For 6 crystals of space group P-3m1 that contain nitrogen I ran LDA calculations in CP2K. The table gives the resulting densities of states near the Fermi level. The structures were relaxed beforehand with PBE. The mean atomic mass column comes straight from the formula.

```
crystal   mean atomic mass (u)  DOS within 0.2 eV of the Fermi level (states/eV per atom)
Ti4Mo2CN                 51.17                                                      0.911
V3CN2                    32.14                                                      0.685
Ti2CrN3                  31.63                                                      0.506
Ti4Al2CN                 33.93                                                      0.451
Ti2CN                    30.44                                                      0.429
Ti3CN2                   30.60                                                      0.391
```

A higher density of states near the Fermi level tends to go with a higher mean atomic mass, though not in every case. Compare V3CN2 and Ti4Al2CN. The density of states near the Fermi level of V3CN2 is higher (0.685 states/eV per atom against 0.451 states/eV per atom), but its mean atomic mass, 32.14 u, is lower than that of Ti4Al2CN, 33.93 u. Ti4Mo2CN has the highest density of states near the Fermi level in the table, 0.911 states/eV per atom. Ti3CN2 has the lowest, 0.391 states/eV per atom.